# Calculation of longitudinal speed of sound, volume per atom, elastic constant C13 and maximum zone-centre phonon frequency without LO shift for crystals of four elements

Calculated values of the longitudinal speed of sound, volume per atom, elastic constant C13 and maximum zone-centre phonon frequency without LO shift are reported here for 9 crystals of four elements. All calculations were carried out in MACE 0.3.16 at the MACE-MPA-0 level.

| crystal | structure | longitudinal speed of sound (km/s) | volume per atom (Å³) | C13 (GPa) | max. phonon at Γ, no LO shift (cm⁻¹) |
|---|---|---|---|---|---|
| ZrTaNb4N6 | P3m1 | 8.1 | 11.1 | 224.6 | 552 |
| TiVCrN3 | P3m1 | 8.0 | 8.8 | 188.1 | 508 |
| TiMoSiC | P6_3mc | 7.0 | 12.8 | 114.5 | 546 |
| MgAlInO4 | R3m | 7.2 | 11.5 | 104.1 | 670 |
| LuScAs2O8 | I-4m2 | 6.4 | 12.5 | 102.6 | 867 |
| ScVMnCo | P4mm | 5.6 | 13.6 | 99.1 | 241 |
| Ba2NbAlO6 | P4/mmm | 6.6 | 13.4 | 96.5 | 631 |
| CuAgIrRu | P3m1 | 4.4 | 14.6 | 95.9 | 196 |
| BaCaC2O6 | R-3m | 5.0 | 14.7 | 32.4 | 1425 |

Of all entries, ZrTaNb4N6 has the highest elastic constant C13, at 224.6 GPa, while BaCaC2O6 has the lowest, at 32.4 GPa. Where the elastic constant C13 is higher, the volume per atom is mostly smaller. One exception is given by ZrTaNb4N6, whose elastic constant C13 (224.6 GPa) is higher than that of TiVCrN3 (188.1 GPa) while its volume per atom (11.1 Å³) is larger than that of TiVCrN3 (8.8 Å³). The 4 crystals that contain oxygen have a mean elastic constant C13 of 83.9 GPa. For the others, the mean is 144.4 GPa.